**Results for films with (0001) faces: surface energy and minimum direct gap**

This table holds surface energy and minimum direct gap of 13 films with (0001) faces, all worked out by calculation in the unnamed code with PBEsol.

| crystal | crystal structure | film | surface energy (J/m²) | minimum direct gap (eV) |
|---|---|---|---|---|
| LaOF(0001) | R-3m | 13.4 Å | 0.90 | 4.017 |
| In2O3(0001) | R-3c | 4.8 Å | 1.24 | 1.240 |
| LiNbO3(0001) | R-3 | 18.9 Å | 0.28 | 3.986 |
| Ge3N4(0001) | P6_3/m | 7.7 Å | 2.16 | 0.843 |
| MgTiO3(0001) | R-3 | 18.5 Å | 1.11 | 3.607 |
| MgNiO3(0001) | R-3 | 18.0 Å | 0.84 | 0.704 |
| Si3As3N(0001) | P6_3/m | 7.7 Å | 0.42 | 0.622 |
| La2O3(0001) | P-3m1 | 12.1 Å | 0.77 | 4.026 |
| GaInO3(0001) | R-3 | 9.4 Å | 1.16 | 1.900 |
| GeO2(0001) | P3_121 | 17.1 Å | 0.60 | 3.514 |
| SiO2(0001) | P3_221 | 10.9 Å | 2.38 | 3.807 |
| Sc2O3(0001) | P-3m1 | 11.1 Å | 0.61 | 4.011 |
| InCu3O2(0001) | R-3m | 13.0 Å | 0.09 | 0.259 |

In this set, the surface energy does not follow the minimum direct gap in any clear way. The surface energy ranges from 0.09 J/m² for InCu3O2(0001) to 2.38 J/m² for SiO2(0001).